Using SIESTA 5.4.2 with PBEsol+U, we computed the band gaps of 8 crystals that contain titanium, and the table reports the results. The calculations start from structures that had been relaxed with PBE. Unlike the other columns, the mean atomic mass is fixed by the formula and was not calculated.

| crystal | structure | mean atomic mass (u) | band gap (eV) |
|---|---|---|---|
| TiWBi2O8 | C2 | 64.8 | 2.05 |
| SrTi2PbO6 | I-42m | 48.7 | 2.18 |
| TiSnPb2O6 | Fm-3m | 67.7 | 2.37 |
| SrCaTi2O6 | Cmcm | 31.9 | 2.38 |
| KTi2BiO6 | C2/m | 44.0 | 2.70 |
| TiZn2GeO6 | R3 | 34.7 | 2.86 |
| TiO2 | Pbcn | 26.6 | 2.86 |
| NaTi2BiO6 | C2/m | 42.4 | 3.11 |

A higher mean atomic mass is mostly accompanied by a smaller band gap in this set, though not in every case. An example that departs from the trend is NaTi2BiO6. Its mean atomic mass of 42.4 u lies above the 31.9 u of SrCaTi2O6, yet its band gap is larger: 3.11 eV against 2.38 eV. The values of the band gap span a range between TiWBi2O8, at 2.05 eV, and NaTi2BiO6, at 3.11 eV.